Table of ionisation energy and minimum direct gap for films with (100) faces

The ionisation energy and minimum direct gap shown here for 15 films with (100) faces come from PBEsol calculations run in GPAW. For the structures, we relied on a prior relaxation with r2SCAN.

| crystal | crystal structure | film | ionisation energy (eV) | minimum direct gap (eV) |
|---|---|---|---|---|
| GaAlAs2(100) | Pmn2_1 | 8.0 Å | 5.12 | 1.2 |
| InHO2(100) | Pmn2_1 | 10.0 Å | 6.49 | 1.7 |
| KCdSb(100) | P4/nmm | 9.6 Å | 3.15 | 0.3 |
| RbKS3(100) | Cmc2_1 | 11.0 Å | 4.56 | 1.3 |
| B3P2N(100) | Imm2 | 9.0 Å | 5.51 | 1.4 |
| AlInAsP(100) | Pmn2_1 | 8.2 Å | 5.33 | 1.4 |
| Ga2InAs2P(100) | Imm2 | 6.1 Å | 5.14 | 0.9 |
| ZrHfS4(100) | I-4m2 | 10.1 Å | 6.11 | 1.3 |
| Mg5Te3Se2(100) | C2/m | 18.3 Å | 5.22 | 1.1 |
| Li2GeO3(100) | Cmc2_1 | 9.7 Å | 6.12 | 3.9 |
| Cd3SeS2(100) | Imm2 | 4.2 Å | 5.94 | 2.2 |
| SiGeO4(100) | P2_1 | 4.3 Å | 8.09 | 4.5 |
| GaIn2SbAs2(100) | Imm2 | 8.6 Å | 4.80 | 1.0 |
| ZrSO(100) | P4/nmm | 9.0 Å | 5.91 | 1.5 |
| In2AsN(100) | Pmn2_1 | 3.9 Å | 5.02 | 1.8 |

There is a general tendency here: the ionisation energy is mostly higher where the minimum direct gap is larger. In2AsN(100) doesn't follow this tendency: its minimum direct gap is larger than that of ZrHfS4(100) (1.8 eV against 1.3 eV), yet its ionisation energy is lower (5.02 eV against 6.11 eV).